Let us work through a set of 12 crystals that contain zinc. Their band gaps were calculated with VASP at the r2SCAN level and are listed below. The structures used here were relaxed beforehand with PBEsol. The mean atomic mass listed here follows from the formula and does not depend on the calculations.

```
crystal     structure  band gap (eV)  mean atomic mass (u)
ZnSO4           F-43m            5.2                    27
MgZnO2           Pmmn            3.1                    30
MgZnGeO4         Imma            2.4                    32
CdZnS2          P-4m2            2.0                    60
MgZnCdO3           Cm            1.4                    42
MnZnSe2          P3m1            1.0                    70
ZnCdO2            R3m            0.3                    52
ZnCr4SiC2       P-6m2            0.0                    41
Hf2Ti2ZnAu         Cm            0.0                   119
Ti2Zn          I4/mmm            0.0                    54
BaSrZnAs2        P3m1            0.0                    88
Zn3Ni12Ge       Im-3m            0.0                    61
```

Among the crystals, 5 contain oxygen. Their band gap averages 2.5 eV, and that of the other crystals averages 0.4 eV. As a rule, a higher mean atomic mass tends to come with a smaller band gap in this table, though not in every case.

An exception appears with CdZnS2 and ZnCr4SiC2. Although CdZnS2 has the higher mean atomic mass (60 u against 41 u), its band gap of 2.0 eV is larger than the 0.0 eV of ZnCr4SiC2. A further exception is found with MnZnSe2 and Ti2Zn. Of the two, MnZnSe2 has the higher mean atomic mass, 70 u compared with 54 u for Ti2Zn, but its band gap is larger, at 1.0 eV against 0.0 eV.